Listed below are 7 crystals that contain tin, each with its Grüneisen parameter, linear thermal expansion coefficient at 300 K, shear modulus and entropy at 298 K, all calculated with PBEsol as implemented in VASP 6.6.1.

| crystal | structure | Grüneisen parameter at 300 K | linear thermal expansion at 300 K (×10⁻⁶/K) | shear modulus (GPa) | entropy at 298 K (J/(K·mol of atoms)) |
|---|---|---|---|---|---|
| HfTi3Ni4Sn4 | P-43m | 1.6 | 8.4 | 75.8 | 30 |
| HfNiSn | half-Heusler | 1.6 | 7.9 | 84.3 | 33 |
| HfSn3O8 | Immm | 0.7 | 3.2 | 90.8 | 19 |
| SnPb3 | Cu3Au type | 2.4 | 23.4 | 12.7 | 61 |
| Cu2ZnSnS4 | I-42m | 1.0 | 7.9 | 30.4 | 32 |
| Mg8SiSn3 | Pm-3m | 1.4 | 15.8 | 29.2 | 32 |
| PtSnS4 | P2/m | 1.2 | 8.2 | 24.9 | 31 |

As a rule, though with some exceptions, the crystals with a larger linear thermal expansion coefficient at 300 K are those with a lower shear modulus. HfTi3Ni4Sn4 departs from this tendency. Its linear thermal expansion coefficient at 300 K is larger than that of Cu2ZnSnS4 (8.4 ×10⁻⁶/K against 7.9 ×10⁻⁶/K), yet its shear modulus is higher (75.8 GPa against 30.4 GPa). Of the crystals in the table, 3 contain hafnium. Their mean shear modulus is 83.6 GPa, while that of the remaining crystals is 24.3 GPa.